This page gives calculated band gap and transverse speed of sound for 8 crystals of space group R3m that contain oxygen. The calculations were done in the unnamed plane-wave code at the PBEsol level.

```
crystal      band gap (eV)  transverse speed of sound (km/s)
Mg3ZnSiSnO8          2.250                             3.888
TiZn3NiSiO8          1.293                             3.429
ScSbO3               3.289                             2.641
KNaNb2O6             2.216                             2.524
AlInCdO4             1.047                             2.501
ZrTiSnPbO6           2.041                             2.449
CdCu3SiSnO8          0.207                             2.268
ZrTiPb2O6            2.574                             2.039
```

Sorting by transverse speed of sound does not bring the band gap into any recognisable order.